**On the mean nearest-neighbour distance, density of states near the Fermi level and lattice parameter b of crystals of space group Pm that contain germanium**

Here I collect 10 crystals of space group Pm that contain germanium together with their mean nearest-neighbour distance, density of states near the Fermi level and lattice parameter b. All values come from my own PBE calculations in CP2K.

| crystal | mean nearest-neighbour distance (Å) | DOS within 0.2 eV of the Fermi level (states/eV per atom) | b (Å) |
|---|---|---|---|
| Pd4Si3Ge | 2.4734 | 0.26 | 3.475 |
| NiPt3Si2Ge2 | 2.4158 | 0.30 | 3.620 |
| CoPd3Si3Ge | 2.3979 | 0.30 | 3.414 |
| NiPd3Ge4 | 2.4783 | 0.32 | 3.611 |
| PdIr3SiGe3 | 2.4618 | 0.32 | 3.574 |
| CoNi2IrGe4 | 2.3921 | 0.34 | 3.539 |
| Co3NiSi2Ge2 | 2.3066 | 0.39 | 3.216 |
| Ni3MoSi2Ge2 | 2.3811 | 0.48 | 3.202 |
| ZrPt3Si2Ge2 | 2.5064 | 0.51 | 3.785 |
| ZrNiPt2Ge4 | 2.5160 | 0.54 | 3.838 |

If we sort the table by mean nearest-neighbour distance, Co3NiSi2Ge2 comes at one end with 2.3066 Å and ZrNiPt2Ge4 at the other with 2.5160 Å. As a rough rule, the larger the lattice parameter b, the larger the mean nearest-neighbour distance, with some exceptions. I would point to NiPt3Si2Ge2 and Pd4Si3Ge as a case that goes against this. Although NiPt3Si2Ge2 has the larger lattice parameter b (3.620 Å, compared with 3.475 Å), its mean nearest-neighbour distance (2.4158 Å) is smaller than that of Pd4Si3Ge (2.4734 Å).

Whether all of these crystals can actually be made is not something these calculations reveal, and some are known only on paper.